# Results for crystals of space group P-6m2: Drude plasma energy and product of resistivity and mean free path

For 13 crystals of space group P-6m2, we calculated the Drude plasma energy and product of resistivity and mean free path with PBEsol, using VASP. The results are collected in the table.

| crystal | Drude plasma energy (eV) | resistivity × mean free path (×10⁻¹⁶ Ω m²) |
|---|---|---|
| TiTa2N3 | 3.20 | 16.9 |
| HfTi | 3.40 | 16.1 |
| TiV2CN2 | 3.48 | 10.8 |
| AlCu3 | 6.67 | 10.7 |
| TiTa2CN2 | 4.25 | 10.2 |
| TiAl | 4.34 | 9.8 |
| TiNb2CN2 | 4.23 | 9.2 |
| TaNbC2 | 6.37 | 8.5 |
| NbVC2 | 5.42 | 8.2 |
| Co3Ag | 5.64 | 7.9 |
| PtRu | 6.78 | 5.9 |
| RhRu5 | 7.92 | 5.0 |
| Pt3Ir | 6.78 | 4.9 |

Of all crystals in the table, RhRu5 has the highest Drude plasma energy (7.92 eV), and TiTa2N3 has the lowest Drude plasma energy (3.20 eV). On the whole, the Drude plasma energy falls as the product of resistivity and mean free path rises: where the product of resistivity and mean free path is larger, the Drude plasma energy is mostly lower. AlCu3 and TiNb2CN2 go against this tendency. The product of resistivity and mean free path is 10.7 ×10⁻¹⁶ Ω m² for AlCu3 and 9.2 ×10⁻¹⁶ Ω m² for TiNb2CN2, so it is larger for AlCu3, but the Drude plasma energy of AlCu3 is higher: 6.67 eV compared with 4.23 eV. Among the crystals in the table, 6 contain titanium. Their mean Drude plasma energy is 3.82 eV, compared with 6.51 eV for all others.